Static permittivity and birefringence for a set of crystals that contain beryllium

Listed below are the static permittivity and birefringence of 7 crystals that contain beryllium, as calculated with PBEsol in the unnamed code.

```
crystal            static relative permittivity  birefringence, extraordinary less ordinary index
ZnBeGe2N4 (I-4)                              10                                            0.0301
Be4Se3O (P-43m)                              10                                            0.0000
Mg4BeSe5 (I-4)                                8                                            0.0029
Be4SO3 (P-43m)                                9                                            0.0000
Be2GaCuS4 (I-42m)                             9                                            0.0231
ZnBe3SeS3 (R3m)                               8                                            0.0223
MgBe3Te4 (P-43m)                              9                                            0.0000
```

Knowing the birefringence of a crystal here says little about its static permittivity.